### Computed mean nearest-neighbour distance, band gap, electron affinity and surface energy for films that contain tellurium

Calculated values, r2SCAN+D4 in the unnamed code: mean nearest-neighbour distance, band gap, electron affinity and surface energy for 6 films that contain tellurium, one row per crystal.

| crystal | crystal structure | film | mean nearest-neighbour distance (Å) | band gap (eV) | electron affinity (eV) | surface energy (J/m²) |
|---|---|---|---|---|---|---|
| BeTe(110) | zinc blende | 9.9 Å | 2.399 | 1.984 | 3.531 | 0.55 |
| ZnBe3TeSe2S(010) | Cm | 15.2 Å | 2.206 | 2.108 | 3.788 | 0.80 |
| LaBiTeO2(100) | I4mm | 6.1 Å | 2.446 | 0.381 | 4.222 | 1.07 |
| ZnTe(110) | zinc blende | 6.6 Å | 2.592 | 1.862 | 3.569 | 0.43 |
| CdTe(10-10) | wurtzite | 4.0 Å | 2.765 | 2.165 | 3.362 | 0.29 |
| Mg2Zn3Te5(010) | R3m | 4.4 Å | 2.611 | 3.164 | 2.711 | 0.34 |

Where the mean nearest-neighbour distance is larger, the surface energy is usually lower. The rule is not strict. LaBiTeO2(100) and BeTe(110) do not fit the trend: mean nearest-neighbour distance 2.446 Å against 2.399 Å, yet surface energy 1.07 J/m² against 0.55 J/m², so the surface energy of LaBiTeO2(100) is higher. The mean nearest-neighbour distance runs from 2.206 Å for ZnBe3TeSe2S(010) up to 2.765 Å for CdTe(10-10).